**Crystals of space group Pmm2 that contain silicon: Fermi velocity and density of states near the Fermi level**

For 11 crystals of space group Pmm2 that contain silicon the table gives Fermi velocity and density of states near the Fermi level. The numbers were calculated with r2SCAN, run in VASP. The atoms sit where a prior PBEsol relaxation put them. No calculation is needed for the mean atomic mass, since the formula fixes it.

```
crystal   mean Fermi velocity (×10⁵ m/s)  mean atomic mass (u)  DOS within 0.2 eV of the Fermi level (states/eV per atom)
Ti2SiC                             2.588                    34                                                        0.5
TiSiSnC                            3.713                    52                                                        0.4
NbSiSnC                            3.654                    63                                                        0.6
NiIrSi2                            5.678                    77                                                        0.3
NiPdSiGe                           6.583                    66                                                        0.3
CoNiSi2                            5.250                    43                                                        0.2
TaSiSnC                            3.998                    85                                                        0.5
TiTaSi2                            5.427                    71                                                        0.5
CoNiSiGe                           3.246                    55                                                        0.5
ZrSiSnC                            3.789                    63                                                        0.6
TaNbSi2                            6.826                    83                                                        0.3
```

A higher mean atomic mass usually comes with a higher Fermi velocity here, with some exceptions. Compare TaSiSnC and NiPdSiGe. The mean atomic mass of TaSiSnC is higher (85 u against 66 u), but its Fermi velocity is lower (3.998 ×10⁵ m/s against 6.583 ×10⁵ m/s). Looking at Fermi velocity, the range runs from 2.588 ×10⁵ m/s for Ti2SiC up to 6.826 ×10⁵ m/s for TaNbSi2.